Table of Fermi velocity and density of states near the Fermi level for crystals of three elements

Listed below are 7 crystals of three elements with their Fermi velocity and density of states near the Fermi level, all calculated in VASP 6.6.1 with RPBE. All structures come from an earlier relaxation with LDA.

| crystal | structure | mean Fermi velocity (×10⁵ m/s) | DOS within 0.2 eV of the Fermi level (states/eV per atom) |
|---|---|---|---|
| Al2CoCu | P4/mmm | 4.5 | 0.5 |
| VBC | P-6m2 | 4.5 | 0.6 |
| Ti2InAg | P4mm | 2.6 | 1.0 |
| TaVF | Cm | 3.8 | 0.5 |
| Fe2CoCu | Pmmm | 3.0 | 0.9 |
| HfMoN2 | P-6m2 | 2.9 | 0.6 |
| YTaC2 | R-3m | 5.1 | 0.2 |

Crystals with a higher Fermi velocity tend to have a lower density of states near the Fermi level, though not in every case. Compared with TaVF, VBC has the higher Fermi velocity (4.5 ×10⁵ m/s against 3.8 ×10⁵ m/s) and still the higher density of states near the Fermi level (0.6 states/eV per atom against 0.5 states/eV per atom). Of the crystals listed, Ti2InAg has the highest density of states near the Fermi level, at 1.0 states/eV per atom, and YTaC2 the lowest, at 0.2 states/eV per atom.